The table lists the calculated maximum zone-centre phonon frequency without LO shift and Poisson's ratio of 14 crystals that contain silicon. All values were obtained with PET-OMAD-S in UPET.

| crystal | structure | max. phonon at Γ, no LO shift (cm⁻¹) | Poisson's ratio |
|---|---|---|---|
| NbRhSi | half-Heusler | 303.10 | 0.30 |
| MnSi | CsCl type | 364.62 | 0.31 |
| SiPb3S8 | R-3m | 369.43 | 0.28 |
| TaW3Si8 | P2/m | 404.84 | 0.20 |
| TaSiAs | P4/nmm | 417.13 | 0.26 |
| Ru2SiGe | P2_1 | 417.68 | 0.30 |
| Hf5Pt3Si8 | Pm | 431.39 | 0.33 |
| Si3Sn | Fmm2 | 458.64 | 0.30 |
| Si9Ge | I-4 | 498.91 | 0.26 |
| SrCu2SiS4 | I-42m | 515.19 | 0.35 |
| Ti2SiC | Imm2 | 649.70 | 0.23 |
| NbSiC2 | P6_3mc | 717.47 | 0.33 |
| TaBeSi | P6_3/mmc | 735.39 | 0.21 |
| Zn4Si3GeN8 | P-4 | 909.55 | 0.27 |

No clear relation between the Poisson's ratio and the maximum zone-centre phonon frequency without LO shift is apparent in this table. With 909.55 cm⁻¹, Zn4Si3GeN8 has the highest maximum zone-centre phonon frequency without LO shift of all crystals in the table, whereas the maximum zone-centre phonon frequency without LO shift of NbRhSi is lowest, at 303.10 cm⁻¹.